**Volume per atom and density of crystals of space group P-6m2**

We calculated the volume per atom and density of 15 crystals of space group P-6m2 with revPBE+D3(BJ), running the calculations in CP2K 2026.2. The table gathers the results. One column needs no calculation at all: the mean atomic mass comes straight from the formula. We cannot tell from these calculations whether all of the crystals can be made. Some of them exist only on paper.

```
crystal     volume per atom (Å³)  density (g/cm³)  mean atomic mass (u)
AlGaIn2O6                 11.490             6.10                  42.2
GaBPN                     14.108             3.69                  31.4
KCdCO3F                   14.538             3.76                  32.9
KCaCO3F                   14.693             2.55                  22.6
SnC3                      14.699             4.37                  38.7
KSrCO3F                   16.611             2.94                  29.4
Al2SeS                    21.855             3.13                  41.2
Ba2Ag2CS                  23.474             6.30                  89.1
Na3BrCl2                  23.624             2.57                  36.6
AlGaIn2Se6                24.195             5.49                  80.0
Ba2Ag2SeC                 24.696             6.52                  96.9
GaInSe2                   26.455             5.37                  85.6
Ba2Ag2TeC                 26.785             6.51                 105.0
InSe                      28.815             5.58                  96.9
K3BrCl2                   33.268             2.23                  44.7
```

Of all the crystals listed, K3BrCl2 has the largest volume per atom and AlGaIn2O6 the smallest volume per atom, with 33.268 Å³ and 11.490 Å³. As a rough rule, crystals with a larger volume per atom also tend to have a higher mean atomic mass. Not every pair follows this rule. KSrCO3F has a larger volume per atom than AlGaIn2O6 (16.611 Å³ against 11.490 Å³), yet its mean atomic mass is lower: 29.4 u against 42.2 u. Averaged over the 4 crystals that contain oxygen, the volume per atom is 14.333 Å³, compared with 23.816 Å³ for the remaining crystals. Even with nearly equal volume per atom, at 23.474 Å³ for Ba2Ag2CS and 23.624 Å³ for Na3BrCl2, the two crystals differ clearly in mean atomic mass, which is 89.1 u and 36.6 u.